**Current results on band gap and mean nearest-neighbour distance for crystals that contain scandium**

I have now computed band gap and mean nearest-neighbour distance for 7 crystals that contain scandium with LDA, running SIESTA 5.4.2, and the results are collected in the following table. I list the mean atomic mass for reference. It comes from the chemical formula, not from the calculations.

```json
[
  {"crystal": "ScF3 (ReO3 type)", "band gap (eV)": 6.33, "mean atomic mass (u)": 25.49, "mean nearest-neighbour distance (Å)": 1.9789},
  {"crystal": "Sc3AlN4 (P-43m)", "band gap (eV)": 2.51, "mean atomic mass (u)": 27.23, "mean nearest-neighbour distance (Å)": 1.9820},
  {"crystal": "Na3Sc3Ga2N6 (P-6)", "band gap (eV)": 0.00, "mean atomic mass (u)": 30.52, "mean nearest-neighbour distance (Å)": 2.0078},
  {"crystal": "YSc2AlN4 (P1)", "band gap (eV)": 0.37, "mean atomic mass (u)": 32.73, "mean nearest-neighbour distance (Å)": 2.0976},
  {"crystal": "YSc2In2N5 (R-3m)", "band gap (eV)": 0.58, "mean atomic mass (u)": 47.85, "mean nearest-neighbour distance (Å)": 2.2770},
  {"crystal": "ScCd4 (I4/m)", "band gap (eV)": 0.00, "mean atomic mass (u)": 98.92, "mean nearest-neighbour distance (Å)": 2.9050},
  {"crystal": "ScAuGe (half-Heusler)", "band gap (eV)": 0.36, "mean atomic mass (u)": 104.85, "mean nearest-neighbour distance (Å)": 2.6621}
]
```

Broadly, a crystal with a larger band gap has a smaller mean nearest-neighbour distance in these results. The trend does not hold for YSc2In2N5 and Na3Sc3Ga2N6. Although the band gap of YSc2In2N5 is larger (0.58 eV compared with 0.00 eV), its mean nearest-neighbour distance of 2.2770 Å is larger than the 2.0078 Å of Na3Sc3Ga2N6.

These results do not establish that all of the crystals can be made. Some of them exist so far only on paper.